**Ionisation energy, electron affinity and minimum direct gap in films that contain nitrogen**

Values of ionisation energy, electron affinity and minimum direct gap are given for 8 films that contain nitrogen. All were obtained from BLYP calculations performed with SIESTA. The structures used here had been relaxed previously with a separate method, PBE.

```
crystal,crystal structure,film,ionisation energy (eV),electron affinity (eV),minimum direct gap (eV)
YScInN3(11-20),P3m1,10.1 Å,3.21,2.208,1.00
ScAl2N3(0001),P-3m1,12.7 Å,3.64,0.339,3.44
In2PN(110),–,"8 Å, N at the surface",4.50,4.289,0.23
AlGaIn2N4(010),Cm,5.0 Å,4.94,4.255,0.69
B4AsPN2(11-20),R3m,5.9 Å,4.70,3.732,0.96
CaZrPN(11-20),R3m,7.1 Å,3.13,2.300,1.05
ZnGeN2(11-20),R3m,6.4 Å,5.35,4.580,0.79
YSc4N5(010),Immm,9.2 Å,2.86,2.655,0.21
```

- The ionisation energy is highest for ZnGeN2(11-20), at 5.35 eV, and lowest for YSc4N5(010), at 2.86 eV.
- The table shows a tendency for the electron affinity to rise with the ionisation energy.
- ScAl2N3(0001) departs from this tendency: its ionisation energy is higher than that of YSc4N5(010) (3.64 eV against 2.86 eV), yet its electron affinity is smaller (0.339 eV against 2.655 eV).
- The mean ionisation energy is 3.24 eV for the 3 crystals that contain scandium and 4.52 eV for the rest.